A table of effective hole mass, band gap and effective electron mass for crystals that contain nitrogen

Using BLYP in VASP, we calculated the effective hole mass, band gap and effective electron mass of 6 crystals that contain nitrogen, and the results are listed below. For the record, PBE was used to relax the crystal structures before these values were calculated. The column for mean atomic mass is taken from the formula of each crystal, not from the calculations.

```
crystal   structure  hole mass (mₑ)  band gap (eV)  mean atomic mass (u)  electron mass (mₑ)
Ti3Si3N8        P-6           1.809          1.914                  24.3                1.26
Al3AsN2      Cmc2_1           0.967          2.046                  30.6                0.35
Hf3Si3N8        P-6           3.174          2.340                  52.3                0.45
Al6AsPN4         Cm           1.043          2.354                  27.0                0.38
Si3N4        P6_3/m           1.087          4.435                  20.0                0.51
Si3N4          P31c           1.450          4.873                  20.0                0.73
```

Crystals with a larger effective hole mass tend to have a larger effective electron mass as well, though there are exceptions. Exceptions exist. Take Hf3Si3N8: its effective hole mass, 3.174 mₑ, is larger than that of Si3N4 (P31c), 1.450 mₑ. Yet its effective electron mass, 0.45 mₑ, is smaller than that of Si3N4 (P31c), 0.73 mₑ.

BLYP generally gives band gaps below the measured ones.